**Debye temperature, band gap and Fermi velocity of crystals with the half-Heusler structure**

What the table holds is the Debye temperature, band gap and Fermi velocity of 8 crystals with the half-Heusler structure, and every value comes from an LDA calculation run in Quantum ESPRESSO 7.5.

\begin{tabular}{lrrr}
\hline
crystal & elastic Debye temperature (K) & band gap (eV) & mean Fermi velocity (×10⁵ m/s) \\
\hline
RuMoSi & 430 & 0.0 & 3.749 \\
ScCuSn & 384 & 0.0 & 3.822 \\
CoPtSi & 373 & 0.0 & 6.089 \\
PtRhSi & 367 & 0.0 & 9.296 \\
NbRuSi & 366 & 0.0 & 3.298 \\
PtIrSi & 347 & 0.0 & 10.977 \\
VRuSi & 335 & 0.0 & 2.361 \\
AlCuGe & 181 & 0.0 & 7.678 \\
\hline
\end{tabular}

Of all the crystals here, RuMoSi gives the highest Debye temperature, 430 K, and AlCuGe the lowest Debye temperature, 181 K. As for Fermi velocity and Debye temperature, I can't see a clear link between them in these numbers.